This table collects 6 sheets that contain sulfur. Their energy above the bulk and band gap were calculated with VASP 6.6.1 at the PBE+D3(BJ) level.

| crystal | form | energy above the bulk (J/m²) | band gap (eV) |
|---|---|---|---|
| Hf2TeSe2S | 3 layers | 0.43 | 0.000 |
| TaWS4 | 3 layers | 0.62 | 0.000 |
| Nb2W3Se5S5 | 2 layers | 0.57 | 0.000 |
| Ta2PdSeS5 | single layer | 0.52 | 0.000 |
| Cr2MoS6 | 2 layers | 0.59 | 0.000 |
| ZrHfSeS5 | 2 layers | 0.40 | 0.749 |

The energy above the bulk spans from 0.40 J/m² for ZrHfSeS5 up to 0.62 J/m² for TaWS4. The band gap mostly runs against the energy above the bulk: when the energy above the bulk is higher, the band gap is usually smaller.